**Table of minimum optical phonon frequency, bulk modulus, formation energy and shear modulus for crystals of space group P-4m2**

This update covers 8 crystals of space group P-4m2, with the minimum optical phonon frequency, bulk modulus, formation energy and shear modulus of each calculated with PBE+D3(BJ) in CP2K 2026.2.

| crystal | min. optical phonon at Γ (cm⁻¹) | bulk modulus (GPa) | formation energy (eV/atom) | shear modulus (GPa) |
|---|---|---|---|---|
| CdHgTeS | 11.18 | 47.75 | −0.378 | 10.0 |
| Cd6SeS5 | 29.62 | 57.53 | −0.706 | 15.3 |
| GeSn2C | 71.32 | 69.29 | 0.697 | 40.3 |
| In2PN | 83.23 | 87.24 | 0.037 | 34.4 |
| Al4As3P | 83.40 | 75.95 | −0.476 | 43.2 |
| B2SbAs | 155.86 | 115.93 | 0.256 | 104.6 |
| Al2PN | 211.76 | 122.33 | −0.782 | 64.2 |
| B2PN | 415.91 | 225.84 | −0.393 | 221.1 |

- Where the minimum optical phonon frequency is higher, the bulk modulus is usually higher too.
- A case that breaks the pattern is Al4As3P next to In2PN. Its minimum optical phonon frequency is higher, 83.40 cm⁻¹ compared with 83.23 cm⁻¹, and still its bulk modulus is lower, 75.95 GPa compared with 87.24 GPa.
- The minimum optical phonon frequency ranges from 11.18 cm⁻¹ for CdHgTeS up to 415.91 cm⁻¹ for B2PN.